Calculations with SevenNet-0 in SevenNet have now been completed for 10 crystals of space group I4/m, and the table presents the resulting bulk modulus and elastic constant C44.

```
crystal    bulk modulus (GPa)  C44 (GPa)
Zr4HfSe10                  99       11.7
Zr4HfS10                  129       16.3
Na4TaO4                    41       22.1
TaAg4                     111       33.8
Cd4HgO5                   128       42.5
TaPt4                     247       60.7
FeNi2Pt12                 220       72.7
Ni2Pt12Ru                 219       85.0
HfTi4N4                   239       95.2
CrNi4                     191      105.9
```

Crystals with a higher bulk modulus tend to have a higher elastic constant C44 as well, although the relation is not strict. The comparison of TaPt4 with CrNi4 runs against this tendency. Although the bulk modulus of TaPt4 is higher, at 247 GPa compared with 191 GPa, its elastic constant C44 of 60.7 GPa is lower than the 105.9 GPa of CrNi4.

Among all entries, the bulk modulus is highest for TaPt4, with 247 GPa, and lowest for Na4TaO4, with 41 GPa. Averaged over the 3 crystals that contain platinum, the bulk modulus is 229 GPa. For the remaining crystals the mean is 134 GPa.